Using VASP with PBE+D3(BJ), I calculated the effective electron mass and volume per atom of 8 crystals that contain tin, as listed below.

```
crystal,electron mass (mₑ),volume per atom (Å³)
SnPbI6 (R3),0.87,40.879
Hf2Sn2Se5S3 (Cm),0.55,24.120
Hf3SnS8 (P-3m1),0.51,21.786
PtSnSeS3 (Pm),0.74,20.789
SiSnS4 (P2/m),0.30,20.175
ZnSn3O4 (P4mm),0.49,17.188
MgSnO3 (P4mm),0.21,13.902
ZrGe2SnO8 (Pmm2),0.23,11.012
```

Of all the crystals in the table, SnPbI6 came out with the largest effective electron mass, 0.87 mₑ, while MgSnO3 came out with the smallest effective electron mass, 0.21 mₑ. There was a general tendency for a larger volume per atom to go with a larger effective electron mass. Hf2Sn2Se5S3 and PtSnSeS3 did not fit this. The volume per atom of Hf2Sn2Se5S3 was larger (24.120 Å³ against 20.789 Å³), but its effective electron mass was smaller, 0.55 mₑ against 0.74 mₑ. For the 3 crystals that contain oxygen, the effective electron mass averaged 0.31 mₑ, compared with 0.59 mₑ for the remaining ones.